# Calculated change in volume per atom, substitution energy and distance to the site's neighbours of point defects in crystals that contain niobium

Calculations with r2SCAN+D3(BJ) in the unnamed code supplied the change in volume per atom, substitution energy and distance to the site's neighbours of the 8 point defects in crystals that contain niobium shown in the table.

| crystal | crystal structure | defect | change in volume (%) | substitution energy (eV) | mean distance to neighbours (Å) |
|---|---|---|---|---|---|
| Nb3In | Pm-3n | Ge-doped, cell of 32 atoms | −1.01 | −1.162 | 2.858 |
| NbWSeS3 | Cm | Br-doped, cell of 24 atoms | −0.16 | −0.513 | 2.622 |
| TaNbP2 | Imm2 | Si-doped, cell of 36 atoms | 0.28 | 1.700 | 2.556 |
| HfNbSnS6 | P3m1 | Ti-doped, cell of 36 atoms | −1.28 | 0.936 | 2.446 |
| NbMoS4 | Cm | P-doped, cell of 36 atoms | −0.33 | 2.024 | 2.423 |
| HfTaNbC3 | I4mm | Mo-doped, cell of 30 atoms | −0.43 | 1.568 | 2.264 |
| Nb4N5 | I4/m | C-doped, cell of 36 atoms | 0.40 | 1.716 | 2.151 |
| KNbO3 | Amm2 | Sn-doped, cell of 40 atoms | 0.12 | 6.012 | 2.062 |

In most pairs of crystals, the one whose substitution energy is higher has the smaller distance to the site's neighbours. Si-doped TaNbP2 has a higher substitution energy than Ti-doped HfNbSnS6 (1.700 eV against 0.936 eV), yet its distance to the site's neighbours is larger, at 2.556 Å against 2.446 Å.

All defects are treated as neutral. Their energies are given for exchange of atoms with the pure elements.